## Crystals of space group P3m1, calculated elastic constant C33 and effective electron mass

Listed below are 12 crystals of space group P3m1 with their elastic constant C33 and effective electron mass, as computed with PBE+D3(BJ) in VASP 6.6.1.

```
crystal	C33 (GPa)	electron mass (mₑ)
Hf3SeS5	45	0.54
ZrPtS4	42	0.59
ZrPCl	39	1.15
Ga3InSe2S2	39	0.14
As2Te2ICl	36	0.23
Sn2Se3S	31	0.28
Sn3SeS5	30	0.37
Sb2Te2ICl	30	0.19
ZnSnS3	28	0.40
Bi2Te2ICl	26	0.22
CdPbI4	20	0.51
Sr2I3Br	15	0.73
```

Among the crystals listed, the elastic constant C33 gives no clear indication of the effective electron mass. The 5 crystals that contain iodine have a mean elastic constant C33 of 25 GPa, the others a mean of 36 GPa. The series As2Te2ICl 36 GPa, Sb2Te2ICl 30 GPa, Bi2Te2ICl 26 GPa replaces one element by heavier members of its group, and the elastic constant C33 drops at each step.